**Point defects in crystals that contain sulfur: calculated gap between filled and empty levels and maximum shift of a host atom**

The following table summarizes calculated gap between filled and empty levels and maximum shift of a host atom for 13 point defects in crystals that contain sulfur. The calculations employed r2SCAN+rVV10 as implemented in the unnamed plane-wave code.

| crystal | crystal structure | defect | gap between filled and empty levels (eV) | max. shift of a host atom (Å) |
|---|---|---|---|---|
| HfPtSn2S8 | P3m1 | Sn-on-S antisite (site 7 of 8), cell of 36 atoms | 0.136 | 0.718 |
| GaInS3 | R3c | Ga-on-In antisite, cell of 40 atoms | 0.831 | 0.136 |
| Ge7SnSe7S | Pm | Se vacancy (site 4 of 7), cell of 31 atoms | 0.816 | 0.932 |
| ZnHgSeS | P3m1 | S-on-Se antisite (next to 4 Zn), cell of 32 atoms | 0.230 | 0.082 |
| Ge3SnSe2S2 | Pm | Ge-on-Se antisite (site 1 of 3), cell of 32 atoms | 0.110 | 0.251 |
| Zr3Te2S | R32 | Zr interstitial, cell of 25 atoms | 0.000 | 1.276 |
| Pb6Te2Se3S | C2/m | Pb interstitial, cell of 37 atoms | 0.204 | 1.356 |
| HfSn2SeS5 | P3m1 | S-on-Se antisite, cell of 36 atoms | 1.221 | 0.026 |
| ZrSnS4 | P2/m | Sn-on-S antisite (next to 2 Sn and 1 Zr), cell of 24 atoms | 0.021 | 0.562 |
| Ge2Sn2Se3S | Pm | Se vacancy (site 3 of 6), cell of 31 atoms | 0.274 | 0.579 |
| Mo4Te3Se3S2 | P3m1 | Te vacancy (site 1 of 3), cell of 35 atoms | 0.000 | 0.075 |
| Mo2TeSeS2 | P3m1 | Se vacancy (site 2 of 2), cell of 35 atoms | 0.000 | 0.059 |
| Mo4Te5S3 | Cm | Te interstitial, cell of 25 atoms | 0.181 | 2.050 |

The gap between filled and empty levels and the maximum shift of a host atom do not appear to be correlated in any systematic way for these crystals. Crystals that contain tellurium, 5 in number, show a mean gap between filled and empty levels of 0.077 eV, whereas the others show a mean of 0.455 eV.